### Calculated formation energy, Fermi velocity and mean nearest-neighbour distance for crystals that contain nickel

The table lists the formation energy, Fermi velocity and mean nearest-neighbour distance of 14 crystals that contain nickel. We calculate all values with PBEsol in VASP.

| crystal | structure | formation energy (eV/atom) | mean Fermi velocity (×10⁵ m/s) | mean nearest-neighbour distance (Å) |
|---|---|---|---|---|
| Ni2AuSi | Heusler | −0.19 | 6.57 | 2.5253 |
| Ni2PtSn | Heusler | −0.26 | 5.75 | 2.6109 |
| InNi2Cu | F-43m | −0.02 | 5.73 | 2.5558 |
| NiIrSi2 | Pmm2 | −0.59 | 5.44 | 2.3579 |
| InNi2Sb | P4/mmm | 0.00 | 5.22 | 2.7332 |
| NiMoSi2 | P4/mmm | −0.38 | 5.08 | 2.5317 |
| Ni2AuSn | P4/mmm | −0.15 | 3.85 | 2.6627 |
| YNiC2 | Amm2 | −0.41 | 3.56 | 1.8172 |
| Co2Ni | CdI2 type | 0.00 | 3.35 | 2.4256 |
| CoNiPt2 | I-4m2 | −0.06 | 2.85 | 2.6084 |
| NiPd | P4/nmm | 0.02 | 2.67 | 2.4953 |
| Ni3Pd | R-3m | 0.08 | 2.57 | 2.4625 |
| NiAuPd2 | P3m1 | 0.07 | 2.36 | 2.6222 |
| Ni3Au | Fm-3m | 0.15 | 2.25 | 2.5075 |

Ni3Au has the highest formation energy in the table (0.15 eV/atom), and NiIrSi2 has the lowest formation energy (−0.59 eV/atom). Most crystals follow one pattern here: the higher the Fermi velocity, the lower the formation energy. Compared with YNiC2, InNi2Cu goes against the trend. It has a higher Fermi velocity, 5.73 ×10⁵ m/s instead of 3.56 ×10⁵ m/s, and still its formation energy of −0.02 eV/atom is higher than the −0.41 eV/atom of YNiC2.